# Crystals that contain lead compared by density of states near the Fermi level, mean nearest-neighbour distance and band gap

The density of states near the Fermi level, mean nearest-neighbour distance and band gap of 9 crystals that contain lead were calculated with r2SCAN+rVV10 in VASP 6.6.1 and are gathered in the table that follows. No calculation lies behind the mean atomic mass, which is determined by the composition given in the formula.

```json
[
  {"crystal": "Si3Ge2PbC2", "structure": "P3m1", "DOS within 0.2 eV of the Fermi level (states/eV per atom)": 0.2, "mean nearest-neighbour distance (Å)": 2.147, "band gap (eV)": 0.0, "mean atomic mass (u)": 57.6},
  {"crystal": "BaPbO3", "structure": "cubic perovskite", "DOS within 0.2 eV of the Fermi level (states/eV per atom)": 0.4, "mean nearest-neighbour distance (Å)": 2.326, "band gap (eV)": 0.0, "mean atomic mass (u)": 78.5},
  {"crystal": "CdCuPb2O4", "structure": "P4mm", "DOS within 0.2 eV of the Fermi level (states/eV per atom)": 0.2, "mean nearest-neighbour distance (Å)": 2.158, "band gap (eV)": 0.0, "mean atomic mass (u)": 81.8},
  {"crystal": "SiGe2Pb", "structure": "P-4m2", "DOS within 0.2 eV of the Fermi level (states/eV per atom)": 0.1, "mean nearest-neighbour distance (Å)": 2.510, "band gap (eV)": 0.0, "mean atomic mass (u)": 95.1},
  {"crystal": "LiPb", "structure": "CsCl type", "DOS within 0.2 eV of the Fermi level (states/eV per atom)": 0.3, "mean nearest-neighbour distance (Å)": 3.047, "band gap (eV)": 0.0, "mean atomic mass (u)": 107.1},
  {"crystal": "GeSn3Pb4", "structure": "Cm", "DOS within 0.2 eV of the Fermi level (states/eV per atom)": 0.2, "mean nearest-neighbour distance (Å)": 2.796, "band gap (eV)": 0.0, "mean atomic mass (u)": 157.2},
  {"crystal": "VPb3", "structure": "Pm-3n", "DOS within 0.2 eV of the Fermi level (states/eV per atom)": 0.7, "mean nearest-neighbour distance (Å)": 3.068, "band gap (eV)": 0.0, "mean atomic mass (u)": 168.1},
  {"crystal": "LaPbBi2", "structure": "P4/mmm", "DOS within 0.2 eV of the Fermi level (states/eV per atom)": 0.6, "mean nearest-neighbour distance (Å)": 3.461, "band gap (eV)": 0.0, "mean atomic mass (u)": 191.0},
  {"crystal": "HfPb", "structure": "CsCl type", "DOS within 0.2 eV of the Fermi level (states/eV per atom)": 1.1, "mean nearest-neighbour distance (Å)": 3.098, "band gap (eV)": 0.0, "mean atomic mass (u)": 192.8}
]
```

The mean nearest-neighbour distance and the mean atomic mass move largely in step, and a higher mean atomic mass is found mostly among the crystals whose mean nearest-neighbour distance is larger. Compare BaPbO3 with CdCuPb2O4. The former has the larger mean nearest-neighbour distance, 2.326 Å against 2.158 Å, but its mean atomic mass is lower, 78.5 u against 81.8 u. At 3.461 Å, the mean nearest-neighbour distance of LaPbBi2 is the largest listed, whereas that of Si3Ge2PbC2, at 2.147 Å, is the smallest.